# Calculated volume per atom and density of crystals of space group Fddd

For 9 crystals of space group Fddd, the table gives the volume per atom and density as obtained from PBE calculations carried out with VASP. No calculation enters the mean atomic mass. It follows from the formula of each crystal.

| crystal | volume per atom (Å³) | mean atomic mass (u) | density (g/cm³) |
|---|---|---|---|
| LiH2 | 6.77 | 2.99 | 0.73 |
| TiC2 | 8.94 | 23.96 | 4.45 |
| Li2Rh | 13.08 | 38.93 | 4.94 |
| ZrSi2 | 16.66 | 49.13 | 4.90 |
| Ho2O | 19.70 | 115.29 | 9.72 |
| Ge | 22.19 | 72.63 | 5.43 |
| P | 22.62 | 30.97 | 2.27 |
| NbSn2 | 22.79 | 110.11 | 8.02 |
| LiSb2 | 24.74 | 83.49 | 5.60 |

If the crystals are compared in pairs, the one with the higher mean atomic mass mostly has the larger volume per atom too. ZrSi2 and P show that the rule can fail. The mean atomic mass is higher for ZrSi2 (49.13 u) than for P (30.97 u), whereas the volume per atom is smaller for ZrSi2 (16.66 Å³) than for P (22.62 Å³). A further exception is found for Ho2O and LiSb2. The mean atomic mass of Ho2O is higher (115.29 u against 83.49 u), yet its volume per atom is smaller (19.70 Å³ against 24.74 Å³). The volume per atom ranges from 6.77 Å³ for LiH2 to 24.74 Å³ for LiSb2.